Computed values of volume per atom and density, crystals that contain barium

Listed below are the volume per atom and density of 8 crystals that contain barium, as calculated with PBE in VASP. The column with the mean atomic mass needs no calculation, since the formula alone determines it.

| crystal | volume per atom (Å³) | mean atomic mass (u) | density (g/cm³) |
|---|---|---|---|
| BaTi2PbO6 (P4/mmm) | 12.78 | 53.6 | 7.0 |
| Ba2SrZrSn2O9 (P3m1) | 14.60 | 55.7 | 6.3 |
| BaSrHfSnO6 (R-3m) | 14.36 | 61.8 | 7.1 |
| Ba3HfSn2O9 (P-3m1) | 14.62 | 64.8 | 7.4 |
| BaMn2As2 (I4/mmm) | 20.49 | 79.4 | 6.4 |
| Ba3CaSb2O (P4/mmm) | 42.64 | 101.7 | 4.0 |
| BaCdSb2 (I4/mmm) | 32.72 | 123.3 | 6.3 |
| BaPt5 (P6/mmm) | 19.73 | 185.5 | 15.6 |

Looking at the volume per atom column, the values range from 12.78 Å³ for BaTi2PbO6 up to 42.64 Å³ for Ba3CaSb2O. On the whole, a higher mean atomic mass tends to come with a larger volume per atom.

BaPt5 and Ba3CaSb2O go against this tendency. With a mean atomic mass of 185.5 u, BaPt5 is above Ba3CaSb2O (101.7 u), while the volume per atom of BaPt5, 19.73 Å³, is smaller than that of Ba3CaSb2O, 42.64 Å³. Among the entries, 3 crystals contain tin. Their volume per atom averages 14.53 Å³, and that of the other crystals 25.67 Å³.